## Calculated Young's modulus and Debye temperature of crystals that contain palladium

The Young's modulus and Debye temperature of 8 crystals that contain palladium are listed in the table below. All values were calculated with EAM in LAMMPS.

```
crystal            Young's modulus (GPa)  elastic Debye temperature (K)
Fe9CoPd2 (P4/mmm)                 188.59                          411.6
Co4Ni8PdPt (P2/m)                 179.65                          377.8
Co2PdPt (P2_1/m)                  165.46                          302.9
Co3Pd (Pmmm)                      149.84                          348.5
FeCoNiPd (P2/m)                   140.21                          339.7
FeCo2Pd (C2/m)                    140.07                          337.3
Fe4Ni2PdPt (Pmm2)                 128.68                          302.4
Fe9NiPdPt (Amm2)                  103.21                          285.2
```

In most cases, the Debye temperature is higher where the Young's modulus is higher. Counter to the trend, Co2PdPt shows a Debye temperature of 302.9 K, which is lower than the 339.7 K found for FeCoNiPd, even though Co2PdPt has the higher Young's modulus (165.46 GPa against 140.21 GPa). The highest Debye temperature in the table is found for Fe9CoPd2 (411.6 K), and the lowest Debye temperature for Fe9NiPdPt (285.2 K).